# Computed mean nearest-neighbour distance, formation energy and minimum optical phonon frequency of crystals of space group I4mm

Here we gather the calculated mean nearest-neighbour distance, formation energy and minimum optical phonon frequency of 17 crystals of space group I4mm. Every value was obtained with MACE-MPA-0 using MACE.

| crystal | mean nearest-neighbour distance (Å) | formation energy (eV/atom) | min. optical phonon at Γ (cm⁻¹) |
|---|---|---|---|
| BaTiTeO2 | 2.355 | -2.136 | -205 |
| BaCuSnO4 | 2.127 | -1.527 | -127 |
| TaNbS5 | 2.341 | -0.464 | -91 |
| Ba3NbRhO7 | 2.206 | -2.476 | -67 |
| CaRuPbO4 | 2.099 | -1.645 | -62 |
| HfTiSn2O6 | 2.019 | -2.542 | -57 |
| BaNi2SbAs | 2.630 | -0.575 | -51 |
| RbLaIrO4 | 2.161 | -1.888 | -35 |
| Li2TlCuO2 | 2.054 | -1.254 | 13 |
| LaInRh2Sn | 2.759 | -0.611 | 52 |
| CoNi2Mo2 | 2.512 | 0.055 | 72 |
| ZrTaCu | 2.786 | 0.027 | 91 |
| Fe2CoNi2 | 2.479 | 0.011 | 111 |
| ScNiPtSi2 | 2.430 | -0.771 | 113 |
| InNiCu | 2.615 | -0.010 | 138 |
| NaLi2CuO2 | 1.954 | -1.457 | 149 |
| AlNiCu | 2.486 | -0.358 | 187 |

If we order the crystals by formation energy, we see that those with a higher formation energy mostly also have a larger mean nearest-neighbour distance, though not in every case. A counterexample is provided by Li2TlCuO2, whose formation energy of -1.254 eV/atom is higher than the -2.136 eV/atom of BaTiTeO2, while its mean nearest-neighbour distance (2.054 Å) is nevertheless smaller than the 2.355 Å of BaTiTeO2. Any mode listed here with a negative frequency is in fact imaginary, and so the structure, in the form tabulated, is not a stable one.